Calculated values of minimum direct gaps for 12 crystals of two elements follow. Method: PBEsol. Program: GPAW. All calculations use structures relaxed earlier with r2SCAN. Unlike the other columns, the mean atomic mass comes from the formula alone.

```
crystal            mean atomic mass (u)  minimum direct gap (eV)
SiGe3 (P-4m2)                      61.5                    0.660
WO3 (Pbca)                         58.0                    1.390
GaP (zinc blende)                  50.3                    1.828
SnC3 (P-4m2)                       38.7                    0.564
Ga2O3 (Cmcm)                       37.5                    1.409
Si7Ge (Amm2)                       33.7                    0.617
GeN2 (Pa-3)                        33.5                    2.941
AlP (P4_2/mnm)                     29.0                    1.780
TiO2 (rutile)                      26.6                    1.724
TiO2 (P3_221)                      26.6                    3.337
TiO2 (I4_1/amd)                    26.6                    2.281
MgC2 (I4/mmm)                      16.1                    3.602
```

Minimum direct gap and mean atomic mass tend to run opposite ways: a larger minimum direct gap mostly means a lower mean atomic mass. GaP is an exception: its minimum direct gap is larger than that of Si7Ge (1.828 eV against 0.617 eV), yet its mean atomic mass is higher (50.3 u against 33.7 u). The minimum direct gap of WO3 (1.390 eV) nearly matches that of Ga2O3 (1.409 eV), while the mean atomic mass differs clearly, 58.0 u against 37.5 u.